For 11 point defects in crystals that contain oxygen, this entry gives maximum gap near the Fermi level and maximum atomic spin moment as obtained from PBEsol+D3(BJ) calculations in GPAW. The crystal structures had been relaxed with PBEsol before these calculations.

| crystal | crystal structure | defect | max. gap near the Fermi level (eV) | max. spin moment of an atom (μB) |
|---|---|---|---|---|
| ZnSnO3 | C2/m | 8.33% N | 0.27 | 0.286 |
| SnSiO4 | C222_1 | 12.5% P | 1.07 | 0.311 |
| InGaZnO4 | R3m | In vacancy, cell of 27 atoms | 1.36 | 0.310 |
| SiO2 | P4_12_12 | Cu interstitial, cell of 25 atoms | 1.40 | 0.235 |
| SiGeN2O | P2_1 | 25% F | 1.60 | 0.217 |
| AlCuO2 | R-3m | Cd-doped, cell of 28 atoms | 1.87 | 0.119 |
| CdSeO3 | Pnma | 25% Sb | 2.02 | 0.207 |
| Mg2SiO4 | P-3m1 | 12.5% N | 3.08 | 0.266 |
| LiAlO2 | R-3m | Pb-doped, +1% biaxial strain in the (0001) plane, cell of 52 atoms | 3.08 | 0.255 |
| Si2GeO6 | C2 | Bi-doped, cell of 36 atoms | 3.17 | 0.140 |
| SiGe3O8 | C2 | In-doped, cell of 48 atoms | 3.40 | 0.129 |

The maximum atomic spin moment and the maximum gap near the Fermi level mostly move in opposite directions in this table. Mg2SiO4 with 12.5% N runs against this tendency: its maximum atomic spin moment of 0.266 μB is larger than that of SiGeN2O with 25% F (0.217 μB), yet its maximum gap near the Fermi level, 3.08 eV, is larger than the 1.60 eV of SiGeN2O with 25% F. In this set the maximum gap near the Fermi level is largest for In-doped SiGe3O8 (3.40 eV) and smallest for ZnSnO3 with 8.33% N (0.27 eV). Split by whether they contain germanium, the crystals give mean maximum gaps near the Fermi level of 2.72 eV for the 3 that do and 1.77 eV for the others.